**Computed band gaps across crystals that contain oxygen**

Below are the band gaps for 12 crystals that contain oxygen, calculated with HSE06 as implemented in the unnamed plane-wave code. Before these calculations, all structures had been relaxed with PBE. The mean atomic mass does not depend on the calculations at all, as it is fixed by the formula.

```json
[
  {"crystal": "HgReO3 (cubic perovskite)", "band gap (eV)": 0.00, "mean atomic mass (u)": 87.0},
  {"crystal": "Ca4Bi2O (I4/mmm)", "band gap (eV)": 1.51, "mean atomic mass (u)": 84.9},
  {"crystal": "BaEu3O4 (Pm-3m)", "band gap (eV)": 0.64, "mean atomic mass (u)": 82.2},
  {"crystal": "Hf11VO24 (Pmm2)", "band gap (eV)": 3.11, "mean atomic mass (u)": 66.6},
  {"crystal": "La2AlBiO6 (P4/mmm)", "band gap (eV)": 0.00, "mean atomic mass (u)": 61.0},
  {"crystal": "InCuO2 (P6_3/mmc)", "band gap (eV)": 1.50, "mean atomic mass (u)": 52.6},
  {"crystal": "KLaSn2O6 (Pmm2)", "band gap (eV)": 2.69, "mean atomic mass (u)": 51.1},
  {"crystal": "SnO2 (P3_121)", "band gap (eV)": 3.41, "mean atomic mass (u)": 50.2},
  {"crystal": "CuO (P6_3mc)", "band gap (eV)": 0.00, "mean atomic mass (u)": 39.8},
  {"crystal": "SrCrO3 (cubic perovskite)", "band gap (eV)": 0.00, "mean atomic mass (u)": 37.5},
  {"crystal": "SrVO3 (cubic perovskite)", "band gap (eV)": 0.00, "mean atomic mass (u)": 37.3},
  {"crystal": "SiO2 (C222_1)", "band gap (eV)": 7.28, "mean atomic mass (u)": 20.0}
]
```

There is no obvious connection between the mean atomic mass and the band gap across these crystals.